For 9 sheets that contain sulfur I calculated mean nearest-neighbour distance, ionisation energy, electron affinity and band gap with PW91. The runs were done in GPAW 26.7.0, and the results are in the table.

```
crystal     mean nearest-neighbour distance (Å)  ionisation energy (eV)  electron affinity (eV)  band gap (eV)
Ge6Te5S                                    2.64                   4.381                     3.4          0.971
ZrHf2Se3S3                                 2.60                   6.017                     5.1          0.877
HfS2                                       2.56                   6.470                     5.2          1.309
Ge2TeS                                     2.51                   4.519                     3.4          1.127
TiSeS                                      2.49                   6.336                     5.8          0.583
Ge6TeS5                                    2.45                   4.570                     3.4          1.183
WS2                                        2.42                   5.786                     4.0          1.796
W3MoS8                                     2.42                   5.848                     4.1          1.726
MoS2                                       2.41                   5.993                     4.4          1.615
```

There is a positive tendency between electron affinity and ionisation energy. Where the electron affinity is larger, the ionisation energy is mostly higher too. TiSeS goes against this: its electron affinity is larger than that of HfS2 (5.8 eV against 5.2 eV), yet its ionisation energy is lower (6.336 eV against 6.470 eV). Splitting the table, the 3 crystals that contain tellurium average 3.4 eV in electron affinity, against 4.8 eV for all others.